Calculated elastic constant C13, band gap and elastic constant C12 of crystals that contain silver

For 11 crystals that contain silver, the table shows elastic constant C13, band gap and elastic constant C12. These are results of PBE calculations run in the unnamed plane-wave code. With PBE, calculated band gaps tend to come out smaller than the measured values. Whether every one of these crystals can actually be made is not something these calculations reveal. Some are known only on paper.

```
crystal       structure  C13 (GPa)  band gap (eV)  C12 (GPa)
In2Ag2IBr2Cl       P4mm        1.1           1.12       13.2
CaAg          CsCl type       23.2           0.00       25.5
Ag3SI                R3       31.5           0.51       38.7
AgReO4           I4_1/a       31.9           2.49       12.7
In4Ag            I4/mmm       37.9           0.00       29.3
AlGaAg2S4           I-4       53.0           1.39       53.1
LiInAg6O4          R-3m       57.2           0.68       64.1
LaAg3Si2         P6/mmm       58.4           0.00       64.8
CuAgSn           I4/mmm       62.8           0.00       37.6
ScAlAg2O4         P-3m1       71.5           1.56       75.4
GaInAg2O4         P-6m2       72.9           0.31       76.9
```

Mean band gap: 1.26 eV for the 4 crystals that contain oxygen, 0.43 eV for the rest. There is no clear relation between the band gap and the elastic constant C13 in this table.